This entry records the net spin moment per atom and volume per atom of 6 crystals that contain oxygen. The values came from PBE+U calculations run in VASP. Mean atomic mass was not a result of the runs. It was worked out from each formula.

| crystal | structure | mean atomic mass (u) | net moment per atom (μB) | volume per atom (Å³) |
|---|---|---|---|---|
| LaCr3CuO8 | P3m1 | 37 | 0.46 | 12.6 |
| CsNiAgO2 | Cccm | 66 | 0.00 | 17.7 |
| Nb2Co2O7 | C2/c | 38 | 0.00 | 15.4 |
| VCuAgO3 | Pnna | 45 | 0.17 | 11.5 |
| Ni3SbO6 | R3 | 39 | 0.50 | 10.6 |
| BaMnGe3O9 | P-6c2 | 40 | 0.00 | 14.7 |

The table showed a tendency for the net spin moment per atom to be smaller in crystals whose volume per atom was larger. One case ran the other way: LaCr3CuO8, with the larger volume per atom (12.6 Å³ against 11.5 Å³ for VCuAgO3), had a net spin moment per atom of 0.46 μB, larger than the 0.17 μB of VCuAgO3.